This table collects calculated values of formation energy and density for 17 crystals that contain arsenic. The calculations used rev-vdW-DF2 as implemented in Quantum ESPRESSO.

| crystal | formation energy (eV/atom) | density (g/cm³) |
|---|---|---|
| Au3AsSeS2 (Cm) | 0.01 | 8.47 |
| NbGe2AsTe5 (P3m1) | -0.08 | 6.53 |
| Ge2SbAsTe5 (P3m1) | -0.08 | 6.27 |
| SbAs3Te4Se2 (Pm) | -0.09 | 6.07 |
| AuAsF4 (Cmmm) | -1.30 | 5.79 |
| As4IN (P3m1) | 0.29 | 5.65 |
| SnPbAsP (R3m) | 0.11 | 5.56 |
| TiAsI (P3m1) | -0.75 | 5.45 |
| As2Se3 (C2/m) | -0.13 | 5.35 |
| As4SeS (P-3m1) | -0.05 | 5.25 |
| As4PI (P4mm) | 0.26 | 5.23 |
| AsS (Cmc2_1) | 0.02 | 4.27 |
| InB5As6 (Amm2) | 0.59 | 4.27 |
| As2I2F11 (C2) | -1.79 | 4.04 |
| B2AsN (Pmm2) | 0.07 | 3.35 |
| B6AsN5 (P-6m2) | -0.16 | 2.71 |
| AsCl3 (P2_12_12_1) | -0.84 | 2.71 |

No clear trend links the formation energy to the density here. For the 3 crystals that contain boron, the mean density is 3.44 g/cm³. It is 5.47 g/cm³ for all other crystals.